Films that contain sulfur: density of states near the Fermi level and work function

For 17 films that contain sulfur, the density of states near the Fermi level and work function were calculated with PBEsol, using VASP, and the results are collected in the following table.

```
crystal            crystal structure                     film  DOS within 0.2 eV of the Fermi level (states/eV per atom)  work function (eV)
Cd2SeS(110)                   P4/mmm                    8.3 Å                                                        0.1                5.08
Te5S2(0001)                        –   14 Å, S at the surface                                                        0.3                5.38
Sc3In2S5(110)                      –   9 Å, In at the surface                                                        0.3                3.70
Mn3Cd2S5(001)                      –  12 Å, Cd at the surface                                                        0.4                3.13
BaNiS2(001)                   P4/nmm                    8.8 Å                                                        0.5                4.04
Ta10B2C3S5(11-20)                  –    8 Å, B at the surface                                                        0.5                4.34
TaInS2(11-20)                  P-6m2                    8.2 Å                                                        0.6                4.16
PdS(11-20)                 NiAs type                    7.2 Å                                                        0.6                5.26
LiNiSO(11-20)                   P3m1                    7.5 Å                                                        0.6                3.55
V2Te2S(11-20)                  P-6m2                    5.6 Å                                                        0.6                5.04
Pt2TeS(010)                   P2_1/m                    5.7 Å                                                        0.7                4.94
CoSbS(100)                    Pmn2_1                    9.1 Å                                                        0.7                4.83
AuS(10-10)                  wurtzite                    9.9 Å                                                        0.7                5.64
Ba2Ag2CS(11-20)                P-6m2                    4.3 Å                                                        0.7                2.60
Ni3SeS2(001)                       –  14 Å, Se at the surface                                                        0.7                4.66
TlNi2SO(101)                       –    7 Å, O at the surface                                                        0.9                4.67
CeTiS2(11-20)                   R-3m                    5.6 Å                                                        2.2                2.78
```

The density of states near the Fermi level and the work function show no discernible correlation here. The mean work function is 5.12 eV among the 3 crystals that contain tellurium and 4.17 eV among those that do not.